# Computed values of density and volume per atom, crystals that contain iron

For 10 crystals that contain iron, we calculated the density and volume per atom with PBEsol, using VASP. The results are collected in the following table. The mean atomic mass is taken from the formula of each crystal rather than from the calculations.

| crystal | structure | density (g/cm³) | volume per atom (Å³) | mean atomic mass (u) |
|---|---|---|---|---|
| Sc2AlFeO6 | C2/m | 4.4 | 10.132 | 27 |
| Mn2Fe2CoNi3 | P4mm | 9.1 | 10.447 | 57 |
| Mn2Fe5Co | Amm2 | 8.6 | 10.794 | 56 |
| FeCo2 | R3m | 8.7 | 11.025 | 58 |
| MnFe6Pt | P4/mmm | 10.4 | 11.639 | 73 |
| Fe2As | P4/nmm | 8.4 | 12.279 | 62 |
| VFeSb2O6 | R3 | 6.0 | 12.338 | 45 |
| Fe3Co2Pt7 | P-4m2 | 16.8 | 13.570 | 138 |
| FePtSi4 | R-3m | 7.1 | 14.113 | 61 |
| CaFePF | P4/nmm | 4.3 | 14.241 | 36 |

- Looking at the density column, the values range from 4.3 g/cm³ for CaFePF up to 16.8 g/cm³ for Fe3Co2Pt7.
- On the whole, a higher mean atomic mass tends to come with a higher density.
- This does not hold for Fe2As and Mn2Fe2CoNi3. The mean atomic mass of Fe2As is higher (62 u against 57 u), but its density of 8.4 g/cm³ is lower than the 9.1 g/cm³ of Mn2Fe2CoNi3.
- The density of Fe2As is lower than that of Mn2Fe2CoNi3, despite its heavier atoms. Its atoms take up more room (12.279 Å³ against 10.447 Å³ per atom), and since density is mean atomic mass divided by volume per atom, this is what decides it.